**Crystals that contain gold: shear modulus and Poisson's ratio**

The table below lists shear modulus and Poisson's ratio for 16 crystals that contain gold, calculated with PET-OMat-S in UPET.

```
crystal         structure  shear modulus (GPa)  Poisson's ratio
InAuSn3                Cc                11.23            0.395
Sc2Au2GeSn          P-4m2                37.55            0.310
Ni2AgAu              C2/m                48.63            0.349
ScAlAu             P6_3mc                45.37            0.288
In8Co2AgAu           P422                15.45            0.389
LiTlCuAu            F-43m                17.19            0.379
InNiAu2              Pmmm                28.58            0.395
VAu7                Fm-3m                16.26            0.441
Li2TiAu            P4/mmm                21.43            0.322
Co3AuSn4             P2/m                38.09            0.336
In2NiAu              P2/m                28.94            0.350
In7Au4Bi             Amm2                13.80            0.367
NiAuSn2                R3                23.96            0.380
Au2GeSe3             Imm2                13.92            0.381
MgAuSn       half-Heusler                10.05            0.424
Sc4Au4GeSn3         P-43m                40.40            0.305
```

- The highest Poisson's ratio in the table belongs to VAu7 (0.441), the lowest to ScAlAu (0.288).
- As shear modulus goes up, Poisson's ratio mostly goes down: entries with a higher shear modulus usually show a lower Poisson's ratio.
- The tendency breaks for InNiAu2 and In7Au4Bi. Although the shear modulus of InNiAu2 (28.58 GPa) is higher than that of In7Au4Bi (13.80 GPa), the Poisson's ratio of InNiAu2 (0.395) is higher than that of In7Au4Bi (0.367).
- 3 of the crystals contain scandium. Their mean Poisson's ratio is 0.301, compared with 0.378 for the rest.